**Lattice parameters a of crystals of space group Pm-3m that contain platinum**

Below are 6 crystals of space group Pm-3m that contain platinum. Their lattice parameters a come from calculations with PBE in VASP 6.6.1. The mean atomic mass follows from the formula alone. It is not a result of the calculations.

| crystal | a (Å) | mean atomic mass (u) |
|---|---|---|
| Ti3PtGe | 4.78 | 82.26 |
| Al4Pt | 4.78 | 60.60 |
| Hf3PtBi | 5.09 | 187.91 |
| PtGe | 4.95 | 133.86 |
| Pt3WTe | 4.87 | 179.34 |
| MgPt3N | 4.20 | 124.71 |

The largest lattice parameter a belongs to Hf3PtBi, with 5.09 Å. The smallest lattice parameter a belongs to MgPt3N, with 4.20 Å. Crystals with a higher mean atomic mass mostly have a larger lattice parameter a as well. This is a trend, not a strict rule. Compare MgPt3N with Al4Pt. The mean atomic mass is higher for MgPt3N (124.71 u) than for Al4Pt (60.60 u). But the lattice parameter a of MgPt3N (4.20 Å) is smaller than that of Al4Pt (4.78 Å).